On the transverse speed of sound and elastic constant C13 of crystals that contain aluminium

We consider here 12 crystals that contain aluminium, whose transverse speed of sound and elastic constant C13 were computed with SevenNet-l3i5 in SevenNet 0.13.0 and are listed in the table that follows.

```
crystal	transverse speed of sound (km/s)	C13 (GPa)
RbAlSiO4 (P6_3)	3.57	33.0
CaLaAlO4 (I4mm)	3.78	128.2
SrZrAl2O6 (P4/mmm)	4.61	114.0
TaAl2Cu (P4/mmm)	2.45	119.2
Al2In4As3P3 (P3m1)	2.60	35.2
TiAlCo2 (P4/mmm)	3.00	170.5
CsAlSiO4 (P6_3)	3.49	37.8
Al4CSN2 (I-42m)	4.90	131.9
Al3NiPt (P3m1)	2.57	107.2
ScAlO3 (R3)	4.88	65.1
Hf2NbAlN4 (I-4m2)	2.93	158.5
Al5Ni (P4/mmm)	2.79	81.1
```

At 170.5 GPa, the elastic constant C13 of TiAlCo2 is the highest in the table, whereas that of RbAlSiO4, at 33.0 GPa, is the lowest. One looks in vain here for a systematic link between the transverse speed of sound and the elastic constant C13. With transverse speeds of sound of 4.90 km/s and 4.88 km/s, Al4CSN2 and ScAlO3 are hardly distinguishable in this respect, yet the elastic constant C13 is 131.9 GPa for the one and 65.1 GPa for the other.